### Crystals of space group P2_1/m compared by effective hole mass, volume per atom and density

The table lists the effective hole mass, volume per atom and density of 9 crystals of space group P2_1/m, calculated with PBEsol in VASP.

```
crystal,hole mass (mₑ),volume per atom (Å³),density (g/cm³)
Sb4SeS5,1.37,24.0,5.02
ScTlSeS,0.25,23.6,6.33
Na5InS4,0.64,22.9,2.60
Al2AsP,0.28,22.4,2.97
PbTeO3,1.19,17.0,7.46
SiSn2N4,1.67,14.4,5.30
BaHfAl2O6,1.40,13.7,5.65
HfSiGeN4,1.57,12.8,6.19
TaVO5,2.50,12.8,5.77
```

There is a general tendency for the volume per atom to be smaller where the effective hole mass is larger. The tendency does not hold for Sb4SeS5 and Al2AsP. The effective hole mass of Sb4SeS5, 1.37 mₑ, is larger than that of Al2AsP, 0.28 mₑ, but its volume per atom, 24.0 Å³, is larger than the 22.4 Å³ of Al2AsP. Averaged over the 3 crystals that contain sulfur, the volume per atom is 23.5 Å³, compared with 15.5 Å³ for the rest.